For 12 crystals that contain manganese we calculated the net spin moment per atom and density of states near the Fermi level with PBEsol, using SIESTA 5.4.2, and the results are collected in the table below. Before the calculations, the structures were relaxed with a different method, LDA.

```
crystal      structure  net moment per atom (μB)  DOS within 0.2 eV of the Fermi level (states/eV per atom)
MnCoNi3Pd3       P-4m2                       0.0                                                        1.4
MnRh            P4/mmm                       0.6                                                        1.0
MnCoAgSn         F-43m                       1.1                                                        0.8
MnFeNi4Pt2        Pmmm                       1.2                                                        0.8
MnFeNi6         P4/mmm                       1.2                                                        0.7
La2Mn3AuSi4      P-4m2                       0.6                                                        0.7
MnS          rock salt                       1.9                                                        0.7
MnNi3B2C2        P-6m2                       0.1                                                        0.6
MnBi         NiAs type                       1.7                                                        0.5
TaMnGe4           C2/m                       0.2                                                        0.4
MnPd3B2C2        P-6m2                       0.2                                                        0.3
MnRhP4            P2/m                       0.0                                                        0.3
```

Within this table, the density of states near the Fermi level and the net spin moment per atom show no clear relation to each other.